Below are formation energy, band gap and effective electron mass of 12 crystals of space group Imm2. All values come from r2SCAN+rVV10 calculations in VASP 6.6.1.

```
crystal,formation energy (eV/atom),band gap (eV),electron mass (mₑ)
LaLuAl2O6,-3.701,4.918,0.814
LaYAl2O6,-3.738,4.631,0.749
AlGaTeS2,-0.893,2.332,0.369
B4PN3,-0.795,1.720,0.443
YScInN3,-1.430,1.593,0.420
YScGaN3,-1.432,1.330,0.381
YGaInN3,-0.723,1.119,0.126
Al2GaSb3,-0.213,1.037,0.167
MgCd2Pb3O6,-1.328,0.579,0.386
B4P3N,-0.230,0.490,0.378
AlIn2SbAs2,-0.323,0.429,0.046
Ge3Sn5O8,-1.341,0.381,0.252
```

In most cases, the effective electron mass increases as the band gap does. One exception is AlGaTeS2 compared with MgCd2Pb3O6: its band gap is larger (2.332 eV against 0.579 eV), but its effective electron mass is smaller (0.369 mₑ against 0.386 mₑ). Separating the 4 crystals that contain oxygen gives a mean effective electron mass of 0.550 mₑ for them and 0.291 mₑ for the rest. The effective electron mass is largest for LaLuAl2O6, at 0.814 mₑ, and smallest for AlIn2SbAs2, at 0.046 mₑ.